## Densities of crystals of two elements

The values in the table were obtained from PBE calculations in VASP and cover the densities of 16 crystals of two elements. Unlike the other columns, the mean atomic mass did not come from the calculations. It followed directly from the formula.

| crystal | structure | mean atomic mass (u) | density (g/cm³) |
|---|---|---|---|
| Ta2Tl | Pn-3m | 188.76 | 9.2 |
| TaSn | zinc blende | 149.83 | 7.9 |
| TlH2 | P4/nmm | 68.80 | 8.3 |
| Ge2Sb | CdI2 type | 89.01 | 6.4 |
| Cr5Ru | F-43m | 60.18 | 8.2 |
| Ba3B2 | P-6m2 | 86.72 | 4.4 |
| Ta3S | Cu3Au type | 143.73 | 14.0 |
| NiCu2 | P6_3/mmc | 61.93 | 8.9 |
| W2Si | antifluorite | 131.92 | 13.1 |
| Be3Te | P6mm | 38.66 | 3.8 |
| Si4Ge | P6_3/mmc | 36.99 | 3.9 |
| SnO2 | P6/mmm | 50.24 | 4.1 |
| Ge3P4 | P6_3/m | 48.83 | 3.4 |
| In4O | I-43m | 95.06 | 5.8 |
| Be4Se3 | I4/mmm | 38.99 | 3.8 |
| MoSb5 | P-6m2 | 117.46 | 7.7 |

Across the table, the density was generally higher for crystals whose mean atomic mass was higher. Comparing In4O with Cr5Ru went against the tendency: the mean atomic mass of In4O was higher (95.06 u against 60.18 u), yet its density was lower (5.8 g/cm³ against 8.2 g/cm³). Although the atoms of In4O were heavier, it was the less dense of the two because they took up more room, with a volume per atom of 27.37 Å³ against 12.21 Å³ for Cr5Ru. The density ranged from 3.4 g/cm³ for Ge3P4 to 14.0 g/cm³ for Ta3S, so these two crystals had the lowest and the highest density in the set.